On the effective electron mass, minimum direct gap, formation energy and mean nearest-neighbour distance of crystals that contain caesium

Here I collect 15 crystals that contain caesium together with their effective electron mass, minimum direct gap, formation energy and mean nearest-neighbour distance. All values come from my own r2SCAN calculations in VASP 6.6.1.

```
crystal     structure  electron mass (mₑ)  minimum direct gap (eV)  formation energy (eV/atom)  mean nearest-neighbour distance (Å)
CsCN             Amm2                0.68                    5.678                      −0.431                               1.8711
CsCu3S2         P-3m1                0.45                    1.965                      −0.636                               2.3955
CsBrO3            R3m                0.91                    4.481                      −0.757                               1.9816
CsPt2Se3         R-3m                0.41                    1.238                      −0.786                               2.6563
CsMg4P3        P4/mmm                0.36                    1.863                      −0.813                               2.7142
CsRbPtI6        F-43m                0.38                    0.704                      −1.107                               3.0004
CsSnIBr2       P4/mmm                0.09                    0.471                      −1.362                               3.2064
Cs2SnI3Br3        R3m                0.32                    0.946                      −1.393                               3.0230
CsCdAs3O6          R3                0.90                    3.195                      −1.401                               1.8994
CsKAgSbCl6      F-43m                0.36                    2.666                      −1.459                               2.8685
CsPbBrCl2      P4/mmm                0.23                    2.128                      −1.697                               3.0994
CsPbIF2        P4/mmm                0.24                    2.479                      −2.091                               2.8631
CsBr        CsCl type                0.32                    5.175                      −2.121                               3.7458
CsKCl2           Cmcm                0.46                    5.207                      −2.187                               3.1556
Cs2PdF6         Fm-3m                3.27                    2.791                      −2.368                               2.2068
```

Of the crystals in the table, Cs2PdF6 has the largest effective electron mass (3.27 mₑ) and CsSnIBr2 the smallest (0.09 mₑ). As a rough rule, the larger the effective electron mass, the smaller the mean nearest-neighbour distance, with some exceptions. I would point to CsKCl2 and CsPbIF2 as a case that goes against this. Although CsKCl2 has the larger effective electron mass (0.46 mₑ, compared with 0.24 mₑ), its mean nearest-neighbour distance (3.1556 Å) is larger than that of CsPbIF2 (2.8631 Å). Another exception I want to point out is Cs2PdF6 against CsCN: Cs2PdF6 has the larger effective electron mass (3.27 mₑ versus 0.68 mₑ), but its mean nearest-neighbour distance of 2.2068 Å is larger than the 1.8711 Å of CsCN.